**Calculated effective hole mass, mean nearest-neighbour distance and effective electron mass of single layers**

For each of 9 single layers, the table lists the effective hole mass, mean nearest-neighbour distance and effective electron mass. These are computed values, obtained with r2SCAN as implemented in the unnamed code.

```
crystal       hole mass (mₑ)  mean nearest-neighbour distance (Å)  electron mass (mₑ)
Zr3SnS8                 0.29                               2.5726               0.182
Pb3BiSb5Te12            0.33                               3.0924               0.113
PtSnSe2S2               0.39                               2.4777               0.497
Si3SnSe4S4              0.40                               2.4143               0.205
TiS3                    0.46                               2.2449               0.633
ScBiSb2Se6              0.95                               2.7265               0.226
ScBiSb2S6               0.96                               2.5628               0.288
CrOF                    0.99                               1.9513               0.989
TaVMoO8                 4.63                               1.7527               1.190
```

The largest effective hole mass in the table belongs to TaVMoO8, at 4.63 mₑ. The smallest belongs to Zr3SnS8, at 0.29 mₑ. As a rule, the effective electron mass is larger where the effective hole mass is larger, though the rule is not strict. Compare ScBiSb2Se6 with PtSnSe2S2. The effective hole mass of ScBiSb2Se6 is larger (0.95 mₑ against 0.39 mₑ), while its effective electron mass is smaller (0.226 mₑ against 0.497 mₑ), contrary to the tendency.